The table below lists the change in volume per atom and distance to the site's neighbours of 7 point defects in crystals that contain nitrogen. I calculate all values with MACE-MPA-0 in MACE.

```json
[
  {"crystal": "NbN", "crystal structure": "WC type", "defect": "25% S", "change in volume (%)": 11.2, "mean distance to neighbours (Å)": 2.3810},
  {"crystal": "TaNbCN", "crystal structure": "P3m1", "defect": "25% O, −0.5% biaxial strain in the (0001) plane", "change in volume (%)": 0.7, "mean distance to neighbours (Å)": 2.2978},
  {"crystal": "SrMg2N2", "crystal structure": "P4mm", "defect": "12.5% Cu", "change in volume (%)": -0.2, "mean distance to neighbours (Å)": 2.2662},
  {"crystal": "TiNb3N4", "crystal structure": "Imm2", "defect": "12.5% C", "change in volume (%)": 0.7, "mean distance to neighbours (Å)": 2.2156},
  {"crystal": "InN", "crystal structure": "wurtzite", "defect": "25% C", "change in volume (%)": 1.8, "mean distance to neighbours (Å)": 2.2137},
  {"crystal": "Sc4In3N7", "crystal structure": "R-3m", "defect": "25% Ti", "change in volume (%)": -2.4, "mean distance to neighbours (Å)": 2.2024},
  {"crystal": "YSc4N5", "crystal structure": "Immm", "defect": "25% Ti", "change in volume (%)": -4.4, "mean distance to neighbours (Å)": 2.2011}
]
```

Of all the crystals here, NbN with 25% S comes out with the largest change in volume per atom (11.2 %), while YSc4N5 with 25% Ti has the smallest (-4.4 %). On the whole, the change in volume per atom rises with the distance to the site's neighbours: where the distance to the site's neighbours is larger, the change in volume per atom tends to be larger too.

SrMg2N2 with 12.5% Cu and InN with 25% C go against this: SrMg2N2 with 12.5% Cu has the larger distance to the site's neighbours (2.2662 Å against 2.2137 Å), yet its change in volume per atom is smaller, -0.2 % against 1.8 %. The crystals that contain niobium (3 of them) have a mean change in volume per atom of 4.2 %, the others one of -1.3 %.